For 11 crystals that contain ruthenium, the mean nearest-neighbour distance and density of states near the Fermi level were calculated at the revPBE level using VASP 6.6.1. The results are collected in the following table. The mean atomic mass is not a result of the calculations. It follows directly from the chemical formula.

| crystal | structure | mean nearest-neighbour distance (Å) | mean atomic mass (u) | DOS within 0.2 eV of the Fermi level (states/eV per atom) |
|---|---|---|---|---|
| GaAuRu2 | P4/mmm | 2.65 | 117.21 | 1.31 |
| AgRu | WC type | 2.76 | 104.47 | 1.10 |
| HfRuP | P-62m | 2.55 | 103.51 | 0.61 |
| NbRu | P4/mmm | 2.77 | 96.99 | 1.24 |
| Ta2RuN3 | P-6 | 2.07 | 84.17 | 0.70 |
| ZrRuP | P-62m | 2.56 | 74.42 | 0.64 |
| AlRu | CsCl type | 2.61 | 64.03 | 0.82 |
| TiRuP | P-62m | 2.47 | 59.97 | 0.77 |
| Al2CoRu | I4/mmm | 2.55 | 53.49 | 0.51 |
| RuSi2 | fluorite | 2.47 | 52.41 | 0.78 |
| CaLaRu2O6 | Fm-3m | 2.15 | 47.71 | 0.49 |

The largest mean nearest-neighbour distance in the table belongs to NbRu, with 2.77 Å. The smallest belongs to Ta2RuN3, with 2.07 Å. A higher density of states near the Fermi level mostly goes with a larger mean nearest-neighbour distance in this table. An exception: Ta2RuN3 has a higher density of states near the Fermi level than Al2CoRu (0.70 states/eV per atom and 0.51 states/eV per atom), but the mean nearest-neighbour distance of Ta2RuN3, 2.07 Å, is smaller than that of Al2CoRu, 2.55 Å.